Crystals that contain calcium: minimum direct gaps

The 8 crystals that contain calcium in the table come with their minimum direct gaps. These are PBEsol0 results from VASP 6.6.1. All calculations start from structures relaxed with PBEsol. The mean atomic mass is not a calculated result. It follows from the formula.

```
crystal    structure  mean atomic mass (u)  minimum direct gap (eV)
CaTe       rock salt                    84                    4.148
CaCdAsI        P-6m2                    89                    0.442
BaCaI2F2         R3m                    78                    5.184
CaCdAsCl       P-6m2                    66                    1.374
Ca2HfPbO6     P4/mmm                    56                    3.745
CaI2            Pnnm                    98                    5.191
CaBr2           Pnnm                    67                    6.587
CaCdAsBr       P-6m2                    77                    1.100
```

In these crystals, mean atomic mass and minimum direct gap do not appear to be related in any clear way. BaCaI2F2 and CaCdAsBr have nearly the same mean atomic mass, 78 u and 77 u. Their minimum direct gap differs clearly: 5.184 eV against 1.100 eV. In the series CaCdAsCl 1.374 eV, CaCdAsBr 1.100 eV, CaCdAsI 0.442 eV, each heavier element gives a smaller value of minimum direct gap. The mean minimum direct gap is 0.972 eV for the 3 crystals that contain cadmium. It is 4.971 eV for all other entries.